Calculated minimum direct gap, ionisation energy and electron affinity of 14 films with (11-20) faces (PBE0, the unnamed code). Structures were relaxed beforehand with PBEsol.

\begin{tabular}{lrrrrr}
\hline
crystal & crystal structure & film & minimum direct gap (eV) & ionisation energy (eV) & electron affinity (eV) \\
\hline
Zn5Te3S2(11-20) & R3m & 8.2 Å & 3.489 & 6.302 & 2.814 \\
ZnS(11-20) & P6\_3mc & 5.7 Å & 4.605 & 7.207 & 2.610 \\
AlBiO3(11-20) & R3c & 10.7 Å & 4.090 & 6.906 & 2.936 \\
AlIn4Sb2P3(11-20) & R3m & 8.6 Å & 2.334 & 5.681 & 3.413 \\
Sc2AlInN4(11-20) & R-3m & 4.7 Å & 1.973 & 4.531 & 2.625 \\
Sc3InN4(11-20) & R-3m & 8.0 Å & 2.184 & 4.479 & 2.404 \\
ScZnInO4(11-20) & R3m & 8.5 Å & 4.187 & 6.708 & 2.522 \\
Al2TeC(11-20) & R3m & 10.8 Å & 1.939 & 5.309 & 3.392 \\
GaIn3N4(11-20) & R3m & 8.6 Å & 2.055 & 6.157 & 4.125 \\
YScInN3(11-20) & P3m1 & 10.0 Å & 2.600 & 4.504 & 1.904 \\
Pb5Te2Se2S(11-20) & R3m & 8.8 Å & 2.218 & 5.324 & 3.182 \\
LaAlO3(11-20) & R-3c & 10.7 Å & 5.958 & 7.617 & 1.659 \\
AlGa4Sb5(11-20) & R3m & 4.3 Å & 2.525 & 5.560 & 3.279 \\
MgGaInO4(11-20) & R3m & 5.0 Å & 3.862 & 7.108 & 3.246 \\
\hline
\end{tabular}

The minimum direct gap ranges from 1.939 eV for Al2TeC(11-20) to 5.958 eV for LaAlO3(11-20). On the whole, the ionisation energy is higher where the minimum direct gap is larger. The trend does not hold for YScInN3(11-20) and GaIn3N4(11-20). YScInN3(11-20) has the larger minimum direct gap, 2.600 eV against 2.055 eV, but its ionisation energy is lower, 4.504 eV against 6.157 eV. The mean minimum direct gap is 4.524 eV among the 4 crystals that contain oxygen and 2.592 eV among the others.